# Values of defect formation energy and maximum shift of a host atom for germanium interstitials

The following 10 germanium interstitials are shown with defect formation energy and maximum shift of a host atom. The calculations used PET-OMAD-S and were run in UPET.

```
crystal     crystal structure                                                                    defect  defect formation energy (eV)  max. shift of a host atom (Å)
GeC                    P6_3mc                                         Ge interstitial, cell of 37 atoms                         7.185                           2.12
Si4GeC3                 P-43m                                         Ge interstitial, cell of 33 atoms                         3.188                           1.74
SiGe5                    Imm2  Ge interstitial, +1% biaxial strain in the (001) plane, cell of 31 atoms                         2.901                           0.17
Si4Ge5Sn2C                 Cm                                         Ge interstitial, cell of 25 atoms                         2.647                           0.85
PdGe                     Pnma                                         Ge interstitial, cell of 33 atoms                         2.444                           2.00
Si2GeC                    R3m                                         Ge interstitial, cell of 29 atoms                         2.090                           1.59
Si7Ge                      R3                                         Ge interstitial, cell of 33 atoms                         1.711                           0.97
Ti5Ge3               P6_3/mcm                                         Ge interstitial, cell of 33 atoms                         1.411                           0.15
Ge2TeS                    R3m                                         Ge interstitial, cell of 29 atoms                         1.391                           0.60
SiGeSn2                  P3m1                                         Ge interstitial, cell of 33 atoms                         1.343                           0.14
```

In general, the larger the maximum shift of a host atom, the higher the defect formation energy. This does not hold for the Ge interstitial in Si2GeC and the Ge interstitial in SiGe5. The Ge interstitial in Si2GeC has the larger maximum shift of a host atom of the two, 1.59 Å against 0.17 Å. Its defect formation energy of 2.090 eV is lower than the 2.901 eV of the Ge interstitial in SiGe5. Of these crystals, the Ge interstitial in GeC has the highest defect formation energy, at 7.185 eV. The Ge interstitial in SiGeSn2 has the lowest defect formation energy, at 1.343 eV. Defect energies are for neutral defects. Atoms are taken from or given to the pure elements.